In this experiment 17 crystals of space group P3m1 were calculated with rev-vdW-DF2 in VASP, and their maximum zone-centre phonon frequency without LO shift, volume per atom and band gap are set out below.

| crystal | max. phonon at Γ, no LO shift (cm⁻¹) | volume per atom (Å³) | band gap (eV) |
|---|---|---|---|
| TiPbCO | 574.37 | 16.337 | 0.00 |
| GaInSb2 | 199.93 | 32.566 | 0.00 |
| NbWSe2S2 | 391.07 | 19.963 | 0.00 |
| CdGeSe | 158.32 | 23.432 | 0.00 |
| GePbCO | 661.38 | 16.229 | 0.00 |
| PtTeO | 293.38 | 16.518 | 0.00 |
| BSb | 562.11 | 18.270 | 0.00 |
| SnPbCS | 582.69 | 23.773 | 0.00 |
| SnSO | 379.53 | 17.924 | 0.16 |
| SrSnCO | 501.87 | 19.037 | 0.25 |
| Hf2Se3S | 298.29 | 24.113 | 0.33 |
| Ge3Te2Se | 182.02 | 25.969 | 0.57 |
| Ag2PbPI | 274.34 | 26.556 | 0.60 |
| AlSiPS | 518.44 | 21.256 | 0.91 |
| B2CO | 1339.98 | 7.458 | 1.42 |
| ZrSO | 411.63 | 17.100 | 1.64 |
| CdPb2Br6 | 156.13 | 32.977 | 2.19 |

On the whole, the volume per atom is smaller where the maximum zone-centre phonon frequency without LO shift is higher. SnPbCS and PtTeO do not fit the pattern. With 582.69 cm⁻¹, SnPbCS has a higher maximum zone-centre phonon frequency without LO shift than PtTeO with 293.38 cm⁻¹, yet the volume per atom of SnPbCS (23.773 Å³) is larger than that of PtTeO (16.518 Å³).